### Maximum shift of a host atom, density of states near the Fermi level and defect formation energy of nitrogen vacancies in crystals that contain nitrogen

The table below lists maximum shift of a host atom, density of states near the Fermi level and defect formation energy for 12 nitrogen vacancies in crystals that contain nitrogen, calculated with r2SCAN in the unnamed code.

```
crystal     crystal structure                                                                 defect  max. shift of a host atom (Å)  DOS within 0.4 eV of the Fermi level (states/eV per atom)  defect formation energy (eV)
TaNbN2                  P-6m2                                            N vacancy, cell of 47 atoms                           0.05                                                      0.209                          3.11
Hf2TiCN2               I4/mmm                                            N vacancy, cell of 29 atoms                           0.07                                                      0.272                          3.88
TaNb3N4                  Imm2                    N vacancy (next to 5 Nb and 1 Ta), cell of 31 atoms                           0.03                                                      0.282                          3.30
ZrTa2Nb3N6                 Cm                    N vacancy (next to 5 Nb and 1 Zr), cell of 35 atoms                           0.05                                                      0.283                          2.97
HfN                    I4/mmm  N vacancy, +0.75% biaxial strain in the (001) plane, cell of 31 atoms                           0.05                                                      0.299                          3.23
Zr5HfN6                  P2/m                              N vacancy (site 4 of 4), cell of 23 atoms                           0.05                                                      0.323                          3.47
MoN                    P6_3mc                              N vacancy (site 1 of 2), cell of 31 atoms                           0.12                                                      0.369                          1.94
TaW7N8                     Pm                              N vacancy (site 8 of 8), cell of 31 atoms                           0.07                                                      0.409                          0.50
Hf2Ti5N7                 C2/m                              N vacancy (site 4 of 4), cell of 27 atoms                           0.09                                                      0.411                          3.35
ZrTi4N5                  C2/m                             N vacancy (next to 6 Ti), cell of 29 atoms                           0.11                                                      0.422                          3.19
V6WN7                     R-3                              N vacancy (next to 6 V), cell of 27 atoms                           0.19                                                      0.424                          0.89
Zr3InN2              P6_3/mmc                                            N vacancy, cell of 35 atoms                           0.08                                                      0.463                          3.80
```

Broadly, a larger maximum shift of a host atom comes with a higher density of states near the Fermi level in this table, although the pattern is not strict. Compare the N vacancy in Hf2TiCN2 and the N vacancy in HfN: maximum shift of a host atom 0.07 Å and 0.05 Å, density of states near the Fermi level 0.272 states/eV per atom and 0.299 states/eV per atom. Here the crystal with the larger maximum shift of a host atom has the lower density of states near the Fermi level, against the trend. The maximum shift of a host atom is largest for the N vacancy in V6WN7, with 0.19 Å, and smallest for the N vacancy in TaNb3N4, with 0.03 Å. The 3 crystals that contain niobium have a mean maximum shift of a host atom of 0.04 Å, the others one of 0.09 Å. Here the defects carry no charge, and the energies assume that atoms are exchanged with the pure elements.